Let us work through a set of 19 crystals of space group Imm2. Their density and volume per atom were calculated with tblite 0.8.0 at the GFN1-xTB level and are listed below. The mean atomic mass is not a result of the calculations. It follows directly from the chemical formula.

| crystal | mean atomic mass (u) | density (g/cm³) | volume per atom (Å³) |
|---|---|---|---|
| SiSn3 | 96.05 | 5.20 | 30.67 |
| SiSn2 | 88.50 | 4.99 | 29.46 |
| In5SbAs4 | 99.55 | 5.64 | 29.29 |
| Cu3I2Br | 87.39 | 5.18 | 27.99 |
| Ge3Sn | 84.15 | 5.35 | 26.12 |
| Si3Sn2 | 64.33 | 4.16 | 25.71 |
| AlIn4P5 | 64.11 | 4.21 | 25.32 |
| Si3Ge10Sn3 | 72.92 | 4.80 | 25.24 |
| Si2Ge3Sn | 65.46 | 4.42 | 24.60 |
| AlGa4SbAs4 | 72.73 | 4.93 | 24.51 |
| Ga2InAs3 | 79.84 | 5.43 | 24.40 |
| AlGa2In2P5 | 55.09 | 3.89 | 23.51 |
| AlGa4As4P | 63.65 | 4.55 | 23.25 |
| Al5SbAs2P2 | 46.85 | 3.51 | 22.15 |
| Si3Ge2C | 40.25 | 3.67 | 18.22 |
| W3MoS8 | 75.33 | 7.29 | 17.16 |
| Si4Ge2PbC3 | 50.08 | 4.88 | 17.03 |
| HfTi7N4 | 47.47 | 6.29 | 12.53 |
| B4AsN3 | 20.02 | 3.22 | 10.32 |

As a rule, volume per atom and mean atomic mass move together in this table. A larger volume per atom tends to come with a higher mean atomic mass, though not in every case. A departure from this is found for Si3Sn2 and Ga2InAs3. Although the volume per atom of Si3Sn2 is larger (25.71 Å³ versus 24.40 Å³), its mean atomic mass is lower (64.33 u versus 79.84 u).

Of all the crystals listed, SiSn3 has the largest volume per atom, 30.67 Å³, while B4AsN3 has the smallest, 10.32 Å³. If we pick out the 6 crystals that contain tin, their mean volume per atom is 26.97 Å³, compared with 21.21 Å³ for the remaining ones.